**Crystals of three elements: net spin moment per atom, density of states near the Fermi level and degree of spin polarisation near the Fermi level**

For 18 crystals of three elements I give here the net spin moment per atom, density of states near the Fermi level and degree of spin polarisation near the Fermi level. The values come from my own calculations with r2SCAN, run in VASP. The structures used here had been relaxed beforehand with PBEsol, not with the method of the calculations themselves. Of the quantities listed, only the mean atomic mass is not a calculated value, because it is given by the formula.

```
crystal,structure,net moment per atom (μB),DOS within 0.2 eV of the Fermi level (states/eV per atom),degree of spin polarisation (%),mean atomic mass (u)
VCrO4,Cmmm,0.5,0.3,100.0,27.8
Ti3Cr2N5,C2/m,0.4,0.3,13.5,31.8
SrCoO3,cubic perovskite,0.5,0.6,70.4,38.9
ZrVN2,P-3m1,0.4,0.3,43.7,42.5
Mn3NiN,Pm-3m,2.0,0.6,22.9,47.5
Fe2SeO,R-3m,1.8,0.6,53.1,51.7
EuAl2Si2,P-3m1,1.4,0.9,86.1,52.4
CaIrO3,Cmcm,0.2,0.3,66.0,56.1
FeCo4Ni,P3m1,1.7,0.6,60.7,58.4
Mn2PI,P3m1,2.2,0.9,65.9,66.9
CrGe2Se3,Immm,0.7,0.2,99.5,72.4
Fe6PtGe,P4/mmm,2.0,0.6,50.7,75.3
VFeRu2,Heusler,1.2,0.4,28.2,77.2
Sm2SbO2,I4/mmm,2.0,1.1,88.9,90.9
CoPb3S4,Cmmm,0.4,0.2,67.7,101.1
MnNiPt,P3m1,1.6,0.5,36.3,102.9
TiMoTe4,P4/mmm,0.5,0.5,33.4,109.0
LiTbPb,half-Heusler,2.0,2.6,95.4,124.4
```

The net spin moment per atom ranges from 0.2 μB for CaIrO3 to 2.2 μB for Mn2PI. Where one crystal has a higher density of states near the Fermi level than another, its net spin moment per atom is usually larger too. The net spin moment per atom of SrCoO3 is smaller than that of MnNiPt (0.5 μB against 1.6 μB), even though SrCoO3 has the higher density of states near the Fermi level (0.6 states/eV per atom against 0.5 states/eV per atom). I also find the tendency broken by EuAl2Si2 and Mn3NiN. The density of states near the Fermi level of EuAl2Si2 is higher, 0.9 states/eV per atom compared with 0.6 states/eV per atom for Mn3NiN, but its net spin moment per atom is smaller, at 1.4 μB against 2.0 μB. I compared the 3 crystals that contain manganese with the remainder. Their mean net spin moment per atom is 1.9 μB, that of the others 1.0 μB.